Gap between filled and empty levels, maximum atomic spin moment, substitution energy and change in volume per atom of point defects in crystals that contain lanthanum

We calculate the gap between filled and empty levels, maximum atomic spin moment, substitution energy and change in volume per atom of 10 point defects in crystals that contain lanthanum with r2SCAN in the unnamed plane-wave code and collect the values in the table below.

| crystal | crystal structure | defect | gap between filled and empty levels (eV) | max. spin moment of an atom (μB) | substitution energy (eV) | change in volume (%) |
|---|---|---|---|---|---|---|
| LiLa2FeO6 | R-3 | Ru-doped, cell of 40 atoms | 0.9 | 2.47 | 0.8 | 1.98 |
| LaYO3 | R32 | Ba-doped, cell of 30 atoms | 0.0 | 0.14 | 4.7 | 2.79 |
| La2Ti2O7 | Cmc2_1 | Nb-doped, cell of 44 atoms | 0.0 | 0.18 | 1.9 | 0.84 |
| La2MgHfO6 | P2_1/c | N-doped, cell of 40 atoms | 1.3 | 0.69 | 5.6 | 0.48 |
| LaN3O6 | R3m | Hf-doped, cell of 50 atoms | 0.0 | 0.06 | 3.1 | -5.67 |
| LaLuY2O6 | P3m1 | Mg-doped, cell of 40 atoms | 0.0 | 0.18 | 5.2 | -0.27 |
| LaAlO3 | R-3c | Pd-doped, cell of 40 atoms | 0.0 | 0.65 | 8.8 | 2.79 |
| LaGaO3 | R-3c | Hg-doped, cell of 30 atoms | 0.0 | 0.22 | 6.9 | 4.81 |
| LaYCuAuO4 | P-6m2 | Mn-doped, cell of 48 atoms | 0.6 | 3.29 | -0.5 | 0.33 |
| BaLa2PdO5 | P4/mbm | In-doped, cell of 36 atoms | 0.8 | 0.67 | 0.9 | 2.13 |

Of all entries, Mn-doped LaYCuAuO4 reaches the largest maximum atomic spin moment (3.29 μB), while Hf-doped LaN3O6 stays at the smallest (0.06 μB). A larger maximum atomic spin moment tends to go with a larger gap between filled and empty levels. Compare Mn-doped LaYCuAuO4 with N-doped La2MgHfO6: Mn-doped LaYCuAuO4 has the larger maximum atomic spin moment (3.29 μB versus 0.69 μB) but the smaller gap between filled and empty levels (0.6 eV versus 1.3 eV). The defect energies are for neutral defects, with atoms exchanged with the pure elements.